Computed electron affinity, minimum direct gap and ionisation energy of sheets that contain bismuth

Values of electron affinity, minimum direct gap and ionisation energy were calculated for 9 sheets that contain bismuth using PBEsol in GPAW and are tabulated here. The crystal structures were relaxed with PBE before these calculations.

```json
[
  {"crystal": "InBiS3", "electron affinity (eV)": 4.778, "minimum direct gap (eV)": 1.78, "ionisation energy (eV)": 6.434},
  {"crystal": "Bi4Te3Se3", "electron affinity (eV)": 4.892, "minimum direct gap (eV)": 1.19, "ionisation energy (eV)": 5.676},
  {"crystal": "BiSbTeSe2", "electron affinity (eV)": 4.939, "minimum direct gap (eV)": 1.11, "ionisation energy (eV)": 5.707},
  {"crystal": "BiAsS3", "electron affinity (eV)": 5.125, "minimum direct gap (eV)": 1.06, "ionisation energy (eV)": 6.040},
  {"crystal": "ScBiTeSe2", "electron affinity (eV)": 5.135, "minimum direct gap (eV)": 1.00, "ionisation energy (eV)": 5.954},
  {"crystal": "GeBiSbSe4", "electron affinity (eV)": 4.876, "minimum direct gap (eV)": 0.97, "ionisation energy (eV)": 5.594},
  {"crystal": "BiSb3Te6", "electron affinity (eV)": 4.519, "minimum direct gap (eV)": 0.93, "ionisation energy (eV)": 5.178},
  {"crystal": "BiAsTeSe2", "electron affinity (eV)": 5.030, "minimum direct gap (eV)": 0.81, "ionisation energy (eV)": 5.648},
  {"crystal": "In2BiSbTe6", "electron affinity (eV)": 5.180, "minimum direct gap (eV)": 0.32, "ionisation energy (eV)": 5.250}
]
```

As a rule, the ionisation energy rises as the minimum direct gap rises, although individual crystals deviate. Bi4Te3Se3 is an exception to this: its minimum direct gap is larger than that of BiAsS3 (1.19 eV against 1.06 eV), yet its ionisation energy is lower (5.676 eV against 6.040 eV). The ionisation energy ranges from 5.178 eV for BiSb3Te6 to 6.434 eV for InBiS3.